Here we compare 7 crystals that contain carbon by their Fermi velocity, density, volume per atom and formation energy. The values are not measured but calculated, with PBE in VASP.

| crystal | structure | mean Fermi velocity (×10⁵ m/s) | density (g/cm³) | volume per atom (Å³) | formation energy (eV/atom) |
|---|---|---|---|---|---|
| WSiC2 | P-4m2 | 3.9 | 8.2 | 11.95 | 0.431 |
| NbVSiC | P4/mmm | 4.3 | 5.9 | 13.01 | 0.024 |
| TiWGeC | R3m | 4.3 | 9.6 | 13.66 | -0.364 |
| TaCrC2 | P4/mmm | 3.4 | 10.3 | 10.35 | -0.216 |
| GePbC2 | R3m | 6.3 | 6.9 | 18.20 | 0.942 |
| Nb2GeC | R-3m | 5.1 | 7.6 | 14.72 | -0.478 |
| TiCrC | R3m | 2.3 | 5.4 | 11.41 | -0.378 |

No crystal in the table exceeds GePbC2 in volume per atom, which reaches 18.20 Å³ there, and none falls below TaCrC2, at 10.35 Å³. As a rule, though not always, the crystals whose volume per atom is larger are also those whose Fermi velocity is higher. Compare TiCrC with TaCrC2. The volume per atom of TiCrC is 11.41 Å³, that of TaCrC2 10.35 Å³, and yet the Fermi velocity of TiCrC (2.3 ×10⁵ m/s) is lower than that of TaCrC2 (3.4 ×10⁵ m/s). The mean volume per atom is 15.53 Å³ for the 3 crystals that contain germanium and 11.68 Å³ for the rest of the table.